Crystals that contain magnesium, calculated band gap, formation energy and density

The table lists the band gap, formation energy and density of 10 crystals that contain magnesium, calculated with PBE in VASP. The mean atomic mass given in the table derives from the formula alone.

| crystal | structure | mean atomic mass (u) | band gap (eV) | formation energy (eV/atom) | density (g/cm³) |
|---|---|---|---|---|---|
| Mg3ZnCdO5 | P2/m | 33 | 2.014 | −2.0497 | 5.20 |
| MgZnGe4O10 | Amm2 | 34 | 1.621 | −1.6929 | 5.04 |
| Mg3Zn2CdSe3S3 | Cm | 54 | 1.653 | −0.9852 | 3.70 |
| Mg2BeHg2Te5 | R3m | 110 | 0.256 | −0.4184 | 5.51 |
| Mg6InSn | P4/mmm | 47 | 0.000 | −0.1105 | 3.47 |
| Mg2In3Ag3 | P-6m2 | 90 | 0.000 | −0.0841 | 7.09 |
| Mg5In2 | C2/m | 50 | 0.000 | −0.0780 | 3.56 |
| MgCd2Ag4Sn | R-3m | 100 | 0.000 | −0.0659 | 8.30 |
| CaLiMg2 | P4/mmm | 24 | 0.000 | −0.0605 | 1.54 |
| Mg2Co2N | P4/mmm | 36 | 0.000 | −0.0199 | 4.55 |

The highest and lowest values of the formation energy are those of Mg2Co2N (−0.0199 eV/atom) and Mg3ZnCdO5 (−2.0497 eV/atom). Where the formation energy is higher, the band gap is mostly smaller. Mg3Zn2CdSe3S3 departs from this tendency: its formation energy is higher than that of MgZnGe4O10 (−0.9852 eV/atom against −1.6929 eV/atom), yet its band gap is larger (1.653 eV against 1.621 eV).